CP2K 2026.2 calculations with LDA provided the maximum gap near the Fermi level and maximum atomic spin moment of the 14 point defects in crystals that contain oxygen in the table. These calculations used structures relaxed in advance with PBE.

```
crystal    crystal structure                                             defect  max. gap near the Fermi level (eV)  max. spin moment of an atom (μB)
Mg2SiGeO6                 R3                         Ga-doped, cell of 40 atoms                                 3.9                              0.10
ScGaO3                   R3c                         Cd-doped, cell of 40 atoms                                 3.0                              0.11
AlGaO3                   R-3                                           12.5% Zn                                 3.2                              0.12
GaIn3O6                   R3                         Zn-doped, cell of 40 atoms                                 0.8                              0.13
LaVO4               I4_1/amd                         Sn-doped, cell of 36 atoms                                 2.9                              0.14
Mg2TiGeO6                 R3                Mg-on-Ti antisite, cell of 40 atoms                                 3.1                              0.23
In2O3                   Ia-3         In vacancy (site 2 of 2), cell of 39 atoms                                 0.8                              0.35
SnSiO4                    P2                         Sb-doped, cell of 36 atoms                                 1.4                              0.43
GePbB2O6                 R-3                         Bi-doped, cell of 40 atoms                                 3.1                              0.84
La2O3                   Ia-3                         Ti-doped, cell of 40 atoms                                 3.1                              0.88
MgNiO2                  R-3m                       Ni vacancy, cell of 27 atoms                                 0.8                              1.62
BiFeO3                   R3c                Bi-on-Fe antisite, cell of 30 atoms                                 0.5                              3.91
ScFeBi2O6                 R3  Fe-on-Bi antisite (site 1 of 2), cell of 30 atoms                                 0.7                              4.09
TiMnO3                   R-3                Mn-on-Ti antisite, cell of 40 atoms                                 0.7                              4.60
```

The largest and smallest values of the maximum atomic spin moment are those of the Mn-on-Ti antisite in TiMnO3 (4.60 μB) and Ga-doped Mg2SiGeO6 (0.10 μB). Crystals with a larger maximum atomic spin moment generally have a smaller maximum gap near the Fermi level. Contrary to this tendency, the maximum gap near the Fermi level of Ti-doped La2O3 (3.1 eV) is larger than that of Zn-doped GaIn3O6 (0.8 eV), even though the maximum atomic spin moment of Ti-doped La2O3 (0.88 μB) is larger than that of Zn-doped GaIn3O6 (0.13 μB). In addition, Bi-doped GePbB2O6 has a larger maximum atomic spin moment than Sn-doped LaVO4 (0.84 μB and 0.14 μB, respectively) but a larger maximum gap near the Fermi level (3.1 eV and 2.9 eV, respectively), which constitutes a further exception.